Table of minimum direct gaps for crystals of space group Pmm2 that contain oxygen

This table gives calculated values of the minimum direct gaps for 13 crystals of space group Pmm2 that contain oxygen, obtained with HSE06@PBE in GPAW 26.7.0. The structures used here come from an earlier relaxation with LDA. The mean atomic mass is not a calculated result. It follows directly from the chemical formula.

```
crystal    minimum direct gap (eV)  mean atomic mass (u)
Ta2O5                         4.48                  63.1
NbAlPb2O6                     2.71                  63.0
ZrHf3O8                       6.53                  62.9
BaZr2PbO6                     4.96                  62.3
Zr2SnPbO6                     2.49                  60.4
Ta3SbO10                      3.81                  58.9
SrZr2PbO6                     4.86                  57.3
CaZr2PbO6                     4.68                  52.6
NaLaSn2O6                     4.14                  49.5
Zr3HfO8                       6.31                  48.3
LiLaSn2O6                     3.99                  47.9
MgZn2CdO4                     2.41                  41.4
Zr3GeO8                       3.80                  39.5
```

No crystal in the table exceeds the minimum direct gap of ZrHf3O8, which is 6.53 eV, and none falls below that of MgZn2CdO4, which is 2.41 eV. Knowing the minimum direct gap of a crystal in this table does not allow a useful estimate of its mean atomic mass. Similar minimum direct gaps do not imply similar mean atomic masses. Ta3SbO10 has a minimum direct gap of 3.81 eV and Zr3GeO8 one of 3.80 eV, yet their mean atomic masses are 58.9 u and 39.5 u. In the series CaZr2PbO6 4.68 eV, SrZr2PbO6 4.86 eV, BaZr2PbO6 4.96 eV, one element is replaced at each step by the next element down its group, and the minimum direct gap increases every time. Averaged over the 7 crystals that contain zirconium, the minimum direct gap is 4.80 eV, compared with 3.59 eV for the rest.